Below are 9 crystals that contain arsenic. For each one the transverse speed of sound, Young's modulus and formation energy were calculated with PET-OMat-S, using UPET.

```
crystal	transverse speed of sound (km/s)	Young's modulus (GPa)	formation energy (eV/atom)
Al4Ga4AsN7 (Cm)	4.29	216.78	-0.748
Al8As5P3 (Amm2)	3.64	104.98	-0.531
Al4As3P (Cm)	3.55	104.07	-0.510
AlGa2As2P (Imm2)	3.12	102.61	-0.413
Al4InAs2P3 (R3m)	3.44	100.35	-0.480
Al7Sb2As2P3 (R3m)	3.29	91.03	-0.392
GaIn2As2P (Imm2)	2.46	76.56	-0.256
CaLiAs (P-6m2)	2.92	65.39	-0.909
Bi3As (Cm)	1.30	39.47	0.022
```

As a rule, the Young's modulus is higher in the crystals whose transverse speed of sound is higher. The rule is not strict. The trend has exceptions. One is Al4InAs2P3. Its transverse speed of sound is 3.44 km/s, above the 3.12 km/s of AlGa2As2P. But its Young's modulus, 100.35 GPa, is lower than the 102.61 GPa of AlGa2As2P. The transverse speed of sound ranges from 1.30 km/s for Bi3As to 4.29 km/s for Al4Ga4AsN7.